Band gaps for crystals of space group R32: calculated values

For 13 crystals of space group R32, we calculated band gaps with r2SCAN as implemented in GPAW, and the results are collected below. The crystal structures had been relaxed beforehand, using PBEsol. Unlike the other columns, the mean atomic mass needs no calculation, since the formula fixes it.

```
crystal	band gap (eV)	mean atomic mass (u)
ZnAu5	0.00	175.04
Nb3Al2W3	0.00	110.53
Ta3Nb3Al2	0.00	109.44
Nb3Al2Mo3	0.00	77.57
Ni3S2	0.00	48.04
BaZrGa2O6	3.16	46.40
YGa2InO6	2.63	43.92
AlInO3	3.21	37.96
LaYAl2O6	5.16	37.78
SrZrAl2O6	4.01	32.88
MgGeO3	3.67	28.99
AlGaO3	4.83	28.94
MgTiO3	3.23	24.03
```

A mean band gap of 3.74 eV holds for the 8 crystals that contain oxygen, while the rest average 0.00 eV. If you compare crystals two at a time, the one with the larger band gap mostly has the lower mean atomic mass. Look at LaYAl2O6 and MgTiO3 to see that the rule is not strict: LaYAl2O6 has a larger band gap (5.16 eV against 3.23 eV), but a higher mean atomic mass (37.78 u against 24.03 u).